Calculated values of volume per atom, density, maximum zone-centre phonon frequency without LO shift and minimum optical phonon frequency, crystals of four elements

Below are the volume per atom, density, maximum zone-centre phonon frequency without LO shift and minimum optical phonon frequency of 16 crystals of four elements. All values come from PET-MAD-S 1.6 calculations run in UPET.

| crystal | structure | volume per atom (Å³) | density (g/cm³) | max. phonon at Γ, no LO shift (cm⁻¹) | min. optical phonon at Γ (cm⁻¹) |
|---|---|---|---|---|---|
| YGa2InN4 | Pmmm | 11.718 | 7.1 | 683.69 | -230.3 |
| YGeSbS4 | I-4m2 | 23.411 | 4.2 | 257.37 | -196.8 |
| Sn4PbTe3S2 | I4mm | 30.637 | 6.1 | 233.77 | -117.1 |
| AlGa4Sb4N | Cm | 24.662 | 5.4 | 570.13 | -103.2 |
| Cs2TlWF6 | Fm-3m | 20.637 | 6.2 | 498.14 | -56.5 |
| K2SnPbI6 | P4/mmm | 48.911 | 4.0 | 126.99 | -51.8 |
| La2GaAu4Sb | R-3m | 23.037 | 11.3 | 147.04 | 18.4 |
| Ga2W2BC | Amm2 | 12.888 | 11.4 | 655.49 | 24.9 |
| AlAuPt2F12 | P-1 | 12.897 | 6.8 | 626.34 | 37.5 |
| AlIn5As2P4 | Cm | 25.660 | 4.7 | 373.32 | 43.9 |
| HfSiCN | Cm | 11.058 | 8.7 | 781.33 | 44.8 |
| GaIn2Sb3N6 | Cm | 17.969 | 5.8 | 777.83 | 52.5 |
| BaHfBiP | R3m | 28.724 | 8.0 | 245.58 | 80.1 |
| W2MoSiC2 | Amm2 | 12.100 | 11.8 | 605.93 | 91.2 |
| NbW3Si6Ge2 | Cm | 14.032 | 9.4 | 406.12 | 111.1 |
| Mg2GeSnN4 | Pc | 12.854 | 4.8 | 726.44 | 127.6 |

Ranked by maximum zone-centre phonon frequency without LO shift, the crystals largely fall in the reverse order in volume per atom, but the match is not exact. One exception is GaIn2Sb3N6 compared with W2MoSiC2. Its maximum zone-centre phonon frequency without LO shift of 777.83 cm⁻¹ exceeds the 605.93 cm⁻¹ of W2MoSiC2, while its volume per atom of 17.969 Å³ is larger than the 12.100 Å³ of W2MoSiC2. Across the table, K2SnPbI6 is at the top end of the volume per atom range with 48.911 Å³, and HfSiCN is at the bottom end with 11.058 Å³. Imaginary phonon frequencies are listed as negative numbers in this table. Any such entry means the structure is not stable in its current form.